Effective hole mass and band gap for crystals that contain sulfur

This page gathers effective hole mass and band gap for 12 crystals that contain sulfur. None of these numbers are measured. They come from LDA calculations run in CP2K 2026.2. The crystal structures had been relaxed with PBEsol before these calculations. The mean atomic mass does not come out of the calculations but follows from the chemical formula.

| crystal | mean atomic mass (u) | hole mass (mₑ) | band gap (eV) |
|---|---|---|---|
| Cd7Se2S5 (I-4m2) | 78.9 | 0.20 | 0.607 |
| Cd3SeS2 (P31m) | 80.1 | 0.21 | 0.651 |
| ZnCd3SeS3 (Ima2) | 72.2 | 0.24 | 0.738 |
| Zn2Cd2SeS3 (P3m1) | 66.3 | 0.27 | 0.935 |
| Na2In2Se3S (Cm) | 68.1 | 0.62 | 0.956 |
| Pb3SeS2 (P31m) | 127.4 | 0.21 | 0.991 |
| ZnIn2S4 (spinel) | 60.5 | 0.92 | 1.056 |
| Na2In2SeS3 (Cm) | 56.3 | 0.72 | 1.238 |
| Zn3SeS2 (P31m) | 56.5 | 0.33 | 1.590 |
| Mg6Te3Se2S (Pm) | 59.9 | 0.63 | 1.695 |
| Na5AlSe2S2 (P2_1) | 36.4 | 1.55 | 2.129 |
| Mg6SeS5 (P3m1) | 32.1 | 0.65 | 2.382 |

Among these crystals, Na5AlSe2S2 has the largest effective hole mass (1.55 mₑ) and Cd7Se2S5 the smallest (0.20 mₑ). If you compare pairs of crystals, the one with the higher mean atomic mass mostly has the smaller effective hole mass.

An example that breaks the pattern: ZnIn2S4 (mean atomic mass 60.5 u, effective hole mass 0.92 mₑ) and Zn3SeS2 (mean atomic mass 56.5 u, effective hole mass 0.33 mₑ). Although the mean atomic mass of ZnIn2S4 is higher, its effective hole mass is larger. Averaged over the 3 crystals that contain sodium, the effective hole mass is 0.96 mₑ, compared with 0.41 mₑ for the rest.

Compared with measurements, band gaps from LDA are usually too small.